### Results table: mean nearest-neighbour distance and surface energy of films with (11-20) faces that contain arsenic

The table below lists the mean nearest-neighbour distance and surface energy of 18 films with (11-20) faces that contain arsenic, calculated with SevenNet-l3i5 in SevenNet.

| crystal | crystal structure | film | mean nearest-neighbour distance (Å) | surface energy (J/m²) |
|---|---|---|---|---|
| AlGa2AsP2(11-20) | P3m1 | 7.8 Å | 2.36 | 0.709 |
| Al5As3P2(11-20) | R3m | 4.0 Å | 2.38 | 0.630 |
| In3As2P(11-20) | P3m1 | 8.5 Å | 2.62 | 0.462 |
| Ga2InAs3(11-20) | P3m1 | 6.3 Å | 2.50 | 0.491 |
| GaInSbAs(11-20) | P3m1 | 6.6 Å | 2.56 | 0.402 |
| AlGaInAs3(11-20) | P3m1 | 6.2 Å | 2.50 | 0.526 |
| GaInAs2(11-20) | P3m1 | 6.3 Å | 2.52 | 0.433 |
| GaIn2SbAs2(11-20) | P3m1 | 8.8 Å | 2.60 | 0.402 |
| Ga2In3AsP4(11-20) | R3m | 6.2 Å | 2.45 | 0.588 |
| AlGa2As2P(11-20) | P3m1 | 6.0 Å | 2.41 | 0.683 |
| GaIn4As4P(11-20) | R3m | 6.3 Å | 2.58 | 0.474 |
| AlInSbAs(11-20) | R3m | 8.8 Å | 2.58 | 0.453 |
| BaSrHgAs2(11-20) | P3m1 | 9.2 Å | 2.89 | 0.239 |
| AlGa2As3(11-20) | P3m1 | 6.1 Å | 2.46 | 0.620 |
| In3SbAsP(11-20) | P3m1 | 8.7 Å | 2.67 | 0.353 |
| In5As4P(11-20) | R3m | 8.7 Å | 2.64 | 0.442 |
| Al2Ga3As4P(11-20) | R3m | 4.0 Å | 2.39 | 0.521 |
| AlBAs2(11-20) | R3m | 5.5 Å | 2.10 | 0.393 |

- Mean nearest-neighbour distance and surface energy tend to move in opposite directions here, with some exceptions.
- Against the tendency, Ga2InAs3(11-20) shows a larger mean nearest-neighbour distance than AlBAs2(11-20) (2.50 Å vs. 2.10 Å), while its surface energy is higher (0.491 J/m² vs. 0.393 J/m²).
- Another departure from the trend involves In3As2P(11-20) and GaInSbAs(11-20). Although the mean nearest-neighbour distance of In3As2P(11-20) is larger (2.62 Å versus 2.56 Å), its surface energy of 0.462 J/m² is higher than the value of 0.402 J/m² for GaInSbAs(11-20).